# Computed elastic constant C13, longitudinal speed of sound, Debye temperature and density for crystals that contain mercury

Calculated values of the elastic constant C13, longitudinal speed of sound, Debye temperature and density are reported for 9 crystals that contain mercury. UPET was used throughout, with PET-OMat-S as the method.

| crystal | structure | C13 (GPa) | longitudinal speed of sound (km/s) | elastic Debye temperature (K) | density (g/cm³) |
|---|---|---|---|---|---|
| HgTe | P3_221 | 8.81 | 1.681 | 103 | 8.06 |
| HgSe | P3_221 | 7.71 | 1.718 | 110 | 7.91 |
| Hg2Pd | P4/mmm | 53.61 | 2.716 | 151 | 12.02 |
| ZnHgTeSe | P3m1 | 26.51 | 3.076 | 166 | 6.51 |
| Zn2HgTe3 | I-4m2 | 31.66 | 3.199 | 181 | 6.21 |
| Zn3Hg5SeS7 | P3m1 | 38.15 | 3.524 | 201 | 6.30 |
| CdHgS2 | P-4m2 | 44.57 | 3.537 | 191 | 5.90 |
| BeHg3O4 | I-42m | 89.85 | 3.610 | 188 | 9.58 |
| Mg4ZnHgAs4 | P3m1 | 33.36 | 3.936 | 234 | 5.13 |

A higher Debye temperature is generally accompanied by a higher longitudinal speed of sound, although the trend is not strict. A deviation is observed for Zn3Hg5SeS7 compared with BeHg3O4. Its Debye temperature is higher (201 K against 188 K), but its longitudinal speed of sound (3.524 km/s) is lower than that of BeHg3O4 (3.610 km/s). Of all entries, Mg4ZnHgAs4 shows the highest longitudinal speed of sound (3.936 km/s) and HgTe the lowest (1.681 km/s). When the crystals are grouped, the 4 that contain zinc show a mean longitudinal speed of sound of 3.434 km/s, while the remainder show 2.652 km/s.